Volume per atom and density for a set of crystals of two elements

This table holds calculated values for 11 crystals of two elements. It gives their volume per atom and density. revPBE in ABINIT 10.8.3 was used. Mean atomic mass is fixed by the formula. It is not an output of the calculations.

| crystal | structure | mean atomic mass (u) | volume per atom (Å³) | density (g/cm³) |
|---|---|---|---|---|
| Li2O | antifluorite | 10 | 8.53 | 1.939 |
| Si3C5 | P-43m | 18 | 9.35 | 3.204 |
| MgO | rock salt | 20 | 9.86 | 3.394 |
| Si5C3 | P-43m | 22 | 12.82 | 2.856 |
| NbW | Cmmm | 138 | 17.13 | 13.411 |
| SiO2 | Fd-3m | 20 | 17.34 | 1.917 |
| Y2O3 | P6/mmm | 45 | 19.03 | 3.941 |
| Si3Sn | P3m1 | 51 | 24.26 | 3.474 |
| YZr3 | Cu3Au type | 91 | 25.48 | 5.908 |
| InAs | zinc blende | 95 | 30.41 | 5.181 |
| InSb | wurtzite | 118 | 37.81 | 5.195 |

The largest value of the volume per atom is 37.81 Å³, for InSb. The smallest is 8.53 Å³, for Li2O. The mean atomic mass and the volume per atom tend to rise together. A higher mean atomic mass mostly goes with a larger volume per atom.

The tendency does not hold for NbW and Si3Sn. The mean atomic mass of NbW is higher (138 u, against 51 u for Si3Sn). Its volume per atom is smaller (17.13 Å³, against 24.26 Å³). The mean volume per atom is 13.69 Å³ for the crystals that contain oxygen. There are 4 of them. The mean for all other crystals is 22.47 Å³.